The values in this table are work function and density of states near the Fermi level for 7 films with (100) faces, calculated in Quantum ESPRESSO at the WC level. The atomic positions and cell shapes were taken from a prior PBE relaxation.

```
crystal          crystal structure                    film  work function (eV)  DOS within 0.2 eV of the Fermi level (states/eV per atom)
Zr2Zn(100)                       –  8 Å, Zn at the surface                3.54                                                       1.18
Zr10Zn3Au2(100)                  –  8 Å, Au at the surface                3.69                                                       1.16
ZrTiSi2(100)                     –  8 Å, Ti at the surface                3.76                                                       0.58
WMo6(100)                     C2/m                   9.0 Å                4.07                                                       0.82
HfCoNiSi2(100)               I-4m2                   7.5 Å                4.52                                                       0.77
TaVSe4(100)                   Cmmm                   8.7 Å                5.25                                                       0.51
WO2(100)                    rutile                  15.0 Å                5.93                                                       0.25
```

If you compare densities of states near the Fermi level and work functions, the crystals with the higher densities of states near the Fermi level mostly have the smaller work functions. WMo6(100) and ZrTiSi2(100) are a case where the trend breaks. Although WMo6(100) has the higher density of states near the Fermi level, at 0.82 states/eV per atom versus 0.58 states/eV per atom, its work function is larger, at 4.07 eV versus 3.76 eV. The 3 crystals that contain zirconium have a mean density of states near the Fermi level of 0.97 states/eV per atom, while the rest average 0.59 states/eV per atom. The density of states near the Fermi level is highest for Zr2Zn(100), with 1.18 states/eV per atom, and lowest for WO2(100), with 0.25 states/eV per atom.